This page gathers density and volume per atom for 14 crystals that contain arsenic. None of these numbers are measured. They come from rev-vdW-DF2 calculations run in VASP 6.6.1.

| crystal | structure | density (g/cm³) | volume per atom (Å³) |
|---|---|---|---|
| SbAsO4 | P2_1/m | 4.9 | 14.83 |
| AlBAsN | Cm | 3.8 | 13.89 |
| AsP3 | R-3m | 3.8 | 18.16 |
| ScNi6AsP3 | P-6m2 | 6.9 | 12.40 |
| WAsBr | Pm | 8.9 | 21.14 |
| AlIn2B3As6 | P-6 | 4.4 | 23.00 |
| In3B3AsN5 | P3m1 | 6.2 | 11.62 |
| As4SeO | Pc | 5.4 | 20.35 |
| HgSbAs | R3m | 7.6 | 28.76 |
| Tl3As5O9 | P31m | 5.7 | 19.52 |
| As2PCl | P3m1 | 4.2 | 21.15 |
| AlBAs2 | Pmm2 | 3.6 | 21.49 |
| AsN | Cmc2_1 | 5.0 | 14.86 |
| Sr2Sn2As3Cl3 | Cm | 4.5 | 27.68 |

The volume per atom ranges from 11.62 Å³ for In3B3AsN5 up to 28.76 Å³ for HgSbAs. We do not see any clear link between density and volume per atom for these crystals.

A useful relation to keep in mind: density (g/cm³) = 1.6605 × mean atomic mass (u) / volume per atom (Å³). The mean volume per atom is 13.46 Å³ for the 3 crystals that contain nitrogen and 20.77 Å³ for all others.